This table contains 8 crystals of space group Pmc2_1 that contain arsenic. Their lattice parameter c, lattice parameter b and volume per atom were computed in the unnamed plane-wave code with PBEsol.

| crystal | c (Å) | b (Å) | volume per atom (Å³) |
|---|---|---|---|
| GaInSbAs | 7.103 | 7.45 | 28.3 |
| GaInAs2 | 6.820 | 7.19 | 25.3 |
| AlInAs2 | 6.815 | 7.17 | 25.3 |
| GaInAsP | 6.673 | 7.05 | 23.9 |
| GaAlAs2 | 6.579 | 6.92 | 22.8 |
| GaInAsN | 5.973 | 6.53 | 18.5 |
| VCrAs2 | 5.667 | 6.15 | 14.1 |
| MnCrAs2 | 5.576 | 6.08 | 13.8 |

When the crystals are sorted by lattice parameter c, they stand in exactly the same order as when sorted by lattice parameter b. A mean lattice parameter c of 6.677 Å is found for the 5 crystals that contain indium, compared with 5.941 Å for the rest. For GaInSbAs a lattice parameter c of 7.103 Å was obtained, the largest in the set, and for MnCrAs2 one of 5.576 Å, the smallest.